The table holds calculated mean nearest-neighbour distance and shear modulus. It covers 9 crystals that contain gallium. The method is PET-OMAD-S, and the program is UPET 0.3.1.

```
crystal,structure,mean nearest-neighbour distance (Å),shear modulus (GPa)
Cs2GaTlCl6,P4/mmm,2.7869,11
Ga2In3Sb3As2,R3m,2.6459,22
AlGaSeS2,Cm,2.3422,31
MgZrGaRu,F-43m,2.7806,35
Ga4As3P,P-43m,2.4034,39
Al4Ga4P7N,Cm,2.2499,45
Sc3Al2GaN6,R3,1.9482,64
GaRu2P,P2_1,2.3309,88
Sc6AlGa3N10,Amm2,2.1451,153
```

The shear modulus ranges from 11 GPa for Cs2GaTlCl6 to 153 GPa for Sc6AlGa3N10. Crystals with a larger mean nearest-neighbour distance mostly have a lower shear modulus. MgZrGaRu and Ga2In3Sb3As2 run against this tendency. The mean nearest-neighbour distance of MgZrGaRu is larger, at 2.7806 Å against 2.6459 Å. Yet its shear modulus is higher, at 35 GPa against 22 GPa. AlGaSeS2 and GaRu2P are close in mean nearest-neighbour distance (2.3422 Å and 2.3309 Å). They are far apart in shear modulus (31 GPa and 88 GPa).

The data do not establish that all of these crystals can be made. A number of them have only been calculated.